## Calculated effective electron mass and effective hole mass of crystals of space group Amm2

Each of the 11 crystals of space group Amm2 below was calculated with PBEsol in VASP 6.6.1, and the table gives the resulting effective electron mass and effective hole mass.

\begin{tabular}{lrr}
\hline
crystal & electron mass (mₑ) & hole mass (mₑ) \\
\hline
KYZr2O6 & 1.14 & 1.633 \\
Tl2ICl & 0.32 & 0.331 \\
Sc2Al3GaN6 & 0.40 & 0.456 \\
NaLiTa2S6 & 0.73 & 0.972 \\
Si3SnC4 & 0.29 & 0.453 \\
Ca2ZrTiO6 & 0.78 & 1.628 \\
Ag2Bi2TeSCl4 & 0.32 & 0.979 \\
SrZr2PbO6 & 0.71 & 0.700 \\
Al2In2SbP3 & 0.12 & 0.182 \\
La2YAlO6 & 0.69 & 1.125 \\
Ga2In2AsP3 & 0.06 & 0.117 \\
\hline
\end{tabular}

The effective electron mass ranges from 0.06 mₑ for Ga2In2AsP3 up to 1.14 mₑ for KYZr2O6. In most cases a crystal whose effective hole mass is larger than another's also has an effective electron mass that is larger. One case against the tendency: Ag2Bi2TeSCl4 has an effective hole mass of 0.979 mₑ and SrZr2PbO6 one of 0.700 mₑ, but the effective electron mass of Ag2Bi2TeSCl4 (0.32 mₑ) is smaller than that of SrZr2PbO6 (0.71 mₑ).